Using PySCF 2.15.1 with PBEsol, the effective hole mass and minimum direct gap were calculated for 9 crystals that contain germanium, and the table below gives the values. Relaxed structures were taken from a prior step with r2SCAN. The mean atomic mass in the table is not a result of the calculations but follows from the formula.

| crystal | structure | hole mass (mₑ) | mean atomic mass (u) | minimum direct gap (eV) |
|---|---|---|---|---|
| SiGe4SnN8 | Pm | 1.375 | 39.24 | 2.031 |
| GeC | P6_3mc | 0.473 | 42.32 | 3.422 |
| AlGeP | P3m1 | 0.156 | 43.53 | 1.004 |
| Sr2HfGeO6 | Fm-3m | 1.102 | 52.24 | 4.472 |
| CsGeCl3 | cubic perovskite | 0.075 | 62.38 | 0.731 |
| CsGeBr3 | cubic perovskite | 0.044 | 89.05 | 0.440 |
| CsGeI2Br | P4/mmm | 0.045 | 107.85 | 0.395 |
| CsGeI3 | cubic perovskite | 0.040 | 117.25 | 0.403 |
| TaIrGe | half-Heusler | 0.645 | 148.60 | 1.625 |

- Of all the entries, Sr2HfGeO6 reaches the largest minimum direct gap and CsGeI2Br the smallest minimum direct gap, at 4.472 eV and 0.395 eV respectively.
- On the whole, a larger minimum direct gap goes with a larger effective hole mass in this table.
- Compared with SiGe4SnN8, GeC has the larger minimum direct gap (3.422 eV against 2.031 eV). Even so, its effective hole mass is smaller: 0.473 mₑ against 1.375 mₑ.
- The 4 crystals that contain caesium have a mean minimum direct gap of 0.492 eV, the others one of 2.511 eV.
- Along the series CsGeCl3 0.731 eV, CsGeBr3 0.440 eV, CsGeI3 0.403 eV, in which one element moves down its group, the minimum direct gap falls at each step.

Calculations of this kind do not show whether all of these crystals can be made, and some of them exist only on paper.